# Calculated volume per atom and density for elemental crystals

We ran PBEsol calculations in JDFTx 1.7.0 for 14 elemental crystals, and the table shows the resulting volume per atom and density.

| crystal | structure | volume per atom (Å³) | density (g/cm³) |
|---|---|---|---|
| Cu | fcc | 11.4 | 9.28 |
| Pd | fcc | 14.4 | 12.24 |
| Mo | bcc | 15.3 | 10.39 |
| Al | fcc | 16.1 | 2.78 |
| Ti | bcc | 16.5 | 4.81 |
| Ag | fcc | 16.7 | 10.71 |
| Ga | Pm-3m | 18.7 | 6.18 |
| Al | Pm-3m | 19.7 | 2.28 |
| Cl | Cmce | 26.4 | 2.23 |
| Te | P3_121 | 32.2 | 6.59 |
| Br | Cmce | 34.0 | 3.90 |
| I | Cmce | 39.9 | 5.28 |
| Ca | fcc | 41.2 | 1.62 |
| K | bcc | 72.8 | 0.89 |

- On the whole, volume per atom and density move in opposite directions here: a larger volume per atom usually comes with a lower density.
- The trend does not hold for Te and Al (fcc). Te has a larger volume per atom than Al (fcc) (32.2 Å³ and 16.1 Å³). Its density of 6.59 g/cm³ is still higher than the 2.78 g/cm³ of Al (fcc).
- The density of Te is higher than that of Al (fcc) even though its atoms take up more room. The reason is the mean atomic mass, which is 128 u for Te and 27 u for Al (fcc).
- At the upper end of the density range is Pd, with 12.24 g/cm³. At the lower end is K, with 0.89 g/cm³.